For 11 crystals of space group P3m1 we have calculated the density, volume per atom and band gap with vdW-DF-cx, and the runs were done in VASP. The results are tabulated below. Unlike the other columns, the mean atomic mass is not a computed quantity but follows from the formula.

```
crystal     density (g/cm³)  volume per atom (Å³)  mean atomic mass (u)  band gap (eV)
ZnPbTe2                6.14                 35.69                131.94           0.39
Ge5Sn3                 5.38                 27.75                 89.91           0.00
SnTeS                  5.86                 26.27                 92.79           0.00
AlGaInP3               3.82                 22.08                 50.74           1.07
CoNi2W2Si4             8.70                 13.92                 72.93           0.00
V2CoNi2Si4             5.41                 13.33                 43.39           0.00
InAlN2                 5.43                 12.98                 42.45           0.92
ScGaN2                 4.61                 12.86                 35.67           2.14
AlIn2BN4               5.68                 11.83                 40.43           0.60
AlWN2                  8.95                 11.08                 59.71           0.00
GaAlN2                 4.72                 10.98                 31.18           2.85
```

The volume per atom is largest for ZnPbTe2 (35.69 Å³) and smallest for GaAlN2 (10.98 Å³). Volume per atom and mean atomic mass broadly go together here: a larger volume per atom usually comes with a higher mean atomic mass. It does not hold for InAlN2 against AlWN2: volume per atom 12.98 Å³ against 11.08 Å³, but mean atomic mass 42.45 u against 59.71 u, so the mean atomic mass of InAlN2 is lower. Taking only the 5 crystals that contain nitrogen gives a mean volume per atom of 11.95 Å³. The rest of the table gives 23.17 Å³.